# A comparison of electronic permittivity, elastic constant C13, static permittivity and heat capacity at 300 K in crystals that contain scandium

Using VASP 6.6.1 with PBEsol, the electronic permittivity, elastic constant C13, static permittivity and heat capacity at 300 K were calculated for 7 crystals that contain scandium, and the results are collected in the table below.

| crystal | electronic relative permittivity | C13 (GPa) | static relative permittivity | isobaric heat capacity at 300 K (J/(K·mol of atoms)) |
|---|---|---|---|---|
| ScAlN2 (P-4m2) | 5.971 | 144 | 11.10 | 17.4 |
| ScAlN2 (P3m1) | 5.936 | 132 | 11.73 | 17.3 |
| ScInN2 (P-4m2) | 6.880 | 122 | 12.29 | 19.2 |
| ScPO4 (I4_1/amd) | 3.840 | 120 | 11.41 | 16.4 |
| CuScO2 (R-3m) | 6.066 | 109 | 13.51 | 19.7 |
| ScAlIn2N4 (R-3m) | 8.420 | 100 | 38.14 | 20.2 |
| NaScO2 (R-3m) | 3.862 | 40 | 15.85 | 20.5 |

Among these crystals, the elastic constant C13 is highest for ScAlN2 (P-4m2) (144 GPa) and lowest for NaScO2 (40 GPa). On the whole, the elastic constant C13 tends to be lower where the static permittivity is higher. An exception is ScAlN2 (P3m1): its static permittivity is higher than that of ScPO4 (11.73 against 11.41), yet its elastic constant C13 is higher (132 GPa against 120 GPa). The mean elastic constant C13 is 90 GPa for the 3 crystals that contain oxygen and 124 GPa for the others.